### Calculated density of states near the Fermi level and maximum atomic spin moment for point defects in crystals that contain bismuth

Here are 8 point defects in crystals that contain bismuth together with their density of states near the Fermi level and maximum atomic spin moment. These values are calculated, not measured: the method is PBEsol, and the program is VASP 6.6.1.

| crystal | crystal structure | defect | DOS within 0.4 eV of the Fermi level (states/eV per atom) | max. spin moment of an atom (μB) |
|---|---|---|---|---|
| FeBi2 | I4/mcm | Cd-doped, cell of 24 atoms | 0.90 | 2.419 |
| RbFe2Bi2 | I4/mmm | 25% Sb | 0.54 | 2.225 |
| Ba2Mn2Bi2O | P6_3/mmc | 8.33% Ga | 0.39 | 4.088 |
| GaFe6Bi | P-6m2 | Fe vacancy (site 2 of 2), cell of 23 atoms | 0.83 | 2.393 |
| LaFe2BiO6 | R3 | 25% Ti | 0.35 | 3.604 |
| Gd2BiO2 | I4/mmm | 10% F | 0.30 | 6.763 |
| TiNiBi2Se6 | R3 | Bi vacancy (site 2 of 2), cell of 29 atoms | 0.55 | 0.876 |
| CuBiTeO | P4/nmm | Mn-doped, cell of 32 atoms | 0.17 | 3.793 |

The density of states near the Fermi level ranges from 0.17 states/eV per atom for Mn-doped CuBiTeO up to 0.90 states/eV per atom for Cd-doped FeBi2. Now compare density of states near the Fermi level with maximum atomic spin moment. On the whole, the crystals with a higher density of states near the Fermi level are the ones whose maximum atomic spin moment is smaller. An exception appears with Cd-doped FeBi2 and RbFe2Bi2 with 25% Sb. Although Cd-doped FeBi2 has the higher density of states near the Fermi level (0.90 states/eV per atom against 0.54 states/eV per atom), its maximum atomic spin moment of 2.419 μB is larger than the 2.225 μB of RbFe2Bi2 with 25% Sb. The mean density of states near the Fermi level is 0.30 states/eV per atom for the 4 crystals that contain oxygen and 0.71 states/eV per atom for those that do not.